We have now calculated the band gap and formation energy for 9 crystals that contain barium, using PBEsol in VASP, and the results are collected in the table. The mean atomic mass is given by the formula of each crystal and is not an output of the calculations.

```
crystal                 band gap (eV)  formation energy (eV/atom)  mean atomic mass (u)
BaSr2Hf3O9 (P4/mmm)               3.6                     −3.4791                  66.1
BaMg2F6 (P-3m1)                   5.7                     −3.4577                  33.3
Ba2YRuO6 (Fm-3m)                  0.0                     −2.5623                  56.1
Ba2LaNbCu2O8 (P4/mmm)             0.0                     −2.4665                  54.4
Ba4TiRuSn2O12 (I4/mmm)            0.0                     −2.4119                  56.4
Ba3HfPb2O9 (P4/mmm)               0.0                     −2.3637                  76.6
BaCa7Pb16 (Pm)                    0.0                     −0.3785                 155.5
BaSi2 (R-3m)                      0.0                     −0.3684                  64.5
BaPd2CS (P4mm)                    0.0                     −0.2251                  78.8
```

- On the whole, the formation energy goes down as the band gap goes up, although some crystals may not fit the trend.
- A case that breaks the pattern is BaMg2F6 next to BaSr2Hf3O9. Its band gap is larger, 5.7 eV compared with 3.6 eV, and still its formation energy is higher, −3.4577 eV/atom compared with −3.4791 eV/atom.
- Averaged over the 5 crystals that contain oxygen, the formation energy is −2.6567 eV/atom. The other crystals average −1.1074 eV/atom.
- Of the crystals in the table, BaPd2CS has the highest formation energy, at −0.2251 eV/atom, and BaSr2Hf3O9 the lowest, at −3.4791 eV/atom.